Calculated distance to the site's neighbours, substitution energy and change in volume per atom of point defects in crystals that contain titanium

The following table contains 18 point defects in crystals that contain titanium. For each, the distance to the site's neighbours, substitution energy and change in volume per atom were computed with MACE-MPA-0 in MACE.

```
crystal    crystal structure                      defect  mean distance to neighbours (Å)  substitution energy (eV)  change in volume (%)
TiTaC2                  R-3m  Mn-doped, cell of 28 atoms                            2.168                       3.1                 -0.74
TiAs                P6_3/mmc   P-doped, cell of 32 atoms                            2.561                      -0.3                 -0.73
TiNbInC                P-6m2   N-doped, cell of 32 atoms                            2.159                      -1.1                 -0.60
Ca3TiBi2C              P-6m2   S-doped, cell of 28 atoms                            3.502                      -1.4                 -0.38
Ti2CuS4               spinel  Pt-doped, cell of 28 atoms                            2.440                       3.2                 -0.18
HfTiCN                P4/mmm   W-doped, cell of 32 atoms                            2.225                       2.3                 -0.09
Zr3TiN4                Pm-3m   W-doped, cell of 32 atoms                            2.297                       2.9                  0.03
Ti2N                I4_1/amd   C-doped, cell of 30 atoms                            2.094                       2.1                  0.30
TiMoSi                  Ima2  Ge-doped, cell of 24 atoms                            2.585                       0.7                  0.42
Ti4AlGaC2              P-6m2   B-doped, cell of 32 atoms                            2.172                       1.5                  0.89
HfTiC2                  R-3m   B-doped, cell of 28 atoms                            2.313                       1.4                  0.99
ZrHfTiN3                P3m1   B-doped, cell of 24 atoms                            2.299                       2.0                  1.35
Ti3SeS2                   Cm  Zr-doped, cell of 36 atoms                            2.597                      -0.1                  1.37
MgTi2O5                 Cmcm  In-doped, cell of 48 atoms                            2.168                       3.3                  1.76
Sr3Ti2O7              I4/mmm   S-doped, cell of 48 atoms                            2.326                       3.8                  2.43
TiN                rock salt  Sn-doped, cell of 32 atoms                            2.156                       6.3                  2.67
Ti2C                I4_1/amd   P-doped, cell of 24 atoms                            2.313                       0.7                  3.14
Ti2NCl                 P-6m2   O-doped, cell of 36 atoms                            2.240                      -2.0                  4.18
```

The substitution energy and the change in volume per atom do not appear to be related in any systematic way here. The largest change in volume per atom in the table belongs to O-doped Ti2NCl (4.18 %), the smallest to Mn-doped TiTaC2 (-0.74 %).